Results for crystals that contain tin: effective hole mass, effective electron mass and minimum direct gap

Below are the effective hole mass, effective electron mass and minimum direct gap of 6 crystals that contain tin. All values were calculated with vdW-DF using SIESTA. All calculations start from structures relaxed with PBEsol.

```
crystal,hole mass (mₑ),electron mass (mₑ),minimum direct gap (eV)
HfSnS4 (Imma),0.358,0.3,0.4
Si3Ge3SnC (Cm),0.196,0.3,0.4
BaAl2SnO6 (R32),1.109,0.2,0.4
MgGe2SnN4 (Cm),0.861,0.6,1.5
MgZnSn2O4 (Pm),0.716,0.5,1.8
Si3SnO8 (P2/m),1.403,0.5,3.0
```

A mean minimum direct gap of 1.7 eV is found for the 3 crystals that contain oxygen, against 0.8 eV for the others. Effective electron mass and minimum direct gap tend to rise together here: a larger minimum direct gap mostly comes with a larger effective electron mass. Against the tendency, Si3SnO8 has a larger minimum direct gap than MgGe2SnN4 (3.0 eV against 1.5 eV) and still an effective electron mass that is smaller, 0.5 mₑ against 0.6 mₑ.